The table below lists the calculated mean nearest-neighbour distance, Debye temperature and elastic constant C44 of 10 crystals that contain iodine, obtained with PET-MAD-S 1.6 in UPET 0.3.1.

```
crystal   structure  mean nearest-neighbour distance (Å)  elastic Debye temperature (K)  C44 (GPa)
ScV2IN2       P-6m2                                 2.15                            473      48.28
ScCu2IN2      P-6m2                                 2.17                            326      26.65
Au4IN         I-4m2                                 2.24                            151      18.76
Li3SI            R3                                 2.52                            266      13.10
Cd2AsI         R-3m                                 2.89                            168      11.71
CsTlI2        P-3m1                                 3.64                             91      10.10
NaAgIBr         R3m                                 2.97                            151       9.57
Cs2IF        P4/mbm                                 3.16                            119       6.46
CsSnI2Br     P4/mmm                                 3.26                            131       5.67
LaSc2S4I     P4/mmm                                 2.62                            172       0.78
```

Elastic constant C44 and mean nearest-neighbour distance tend to move in opposite directions here, a higher elastic constant C44 mostly coming with a smaller mean nearest-neighbour distance. Compare CsTlI2 with LaSc2S4I. With 10.10 GPa against 0.78 GPa, CsTlI2 has the higher elastic constant C44, and still its mean nearest-neighbour distance is larger: 3.64 Å against 2.62 Å. As for making these crystals, the calculations leave the question open. Some of them exist only on paper.